The table below lists the density and mean nearest-neighbour distance of 12 crystals of four elements, as calculated with SevenNet-l3i5 in SevenNet. No calculation is needed for the mean atomic mass, since it follows from the formula alone.

\begin{tabular}{lrrr}
\hline
crystal & mean atomic mass (u) & density (g/cm³) & mean nearest-neighbour distance (Å) \\
\hline
PdPt3SiGe3 (Pm) & 117.20 & 11.81 & 2.502 \\
ZrHf2CN2 (P-3m1) & 81.37 & 11.13 & 2.295 \\
GaIn2As2P (P3m1) & 80.03 & 4.99 & 2.549 \\
TaFePb2O6 (P4/mmm) & 74.72 & 9.38 & 2.139 \\
RbLaIrO4 (I4mm) & 68.66 & 7.74 & 2.165 \\
ZrZn4As2P2 (P4/mmm) & 62.73 & 5.18 & 2.492 \\
CaZrMn2Co2 (Imm2) & 59.84 & 6.71 & 2.575 \\
YSc2In2N5 (Cm) & 47.85 & 6.18 & 2.279 \\
LiSc2AuO4 (C2/m) & 44.73 & 5.45 & 1.996 \\
V2PbP4O14 (P-1) & 31.28 & 3.97 & 1.625 \\
V2HgP4O14 (P-1) & 30.97 & 3.92 & 1.604 \\
Ti2NbVO8 (Cmm2) & 30.63 & 4.55 & 1.948 \\
\hline
\end{tabular}

The highest density in this set belongs to PdPt3SiGe3 (11.81 g/cm³), and the lowest density belongs to V2HgP4O14 (3.92 g/cm³). As a broad tendency, the crystals with a higher mean atomic mass are also the ones with a higher density, though not in every case.

A counterexample appears with GaIn2As2P and CaZrMn2Co2: with 80.03 u against 59.84 u, GaIn2As2P has the higher mean atomic mass, and still its density is lower, at 4.99 g/cm³ compared with 6.71 g/cm³. Density is the mean atomic mass divided by the volume per atom, so a crystal with heavier atoms can still be less dense if each atom has enough room. This is the case for GaIn2As2P: its volume per atom is 26.6 Å³, while that of CaZrMn2Co2 is 14.8 Å³. With mean atomic mass values of 81.37 u and 80.03 u, ZrHf2CN2 and GaIn2As2P are close in this respect, but their density values of 11.13 g/cm³ and 4.99 g/cm³ set them clearly apart.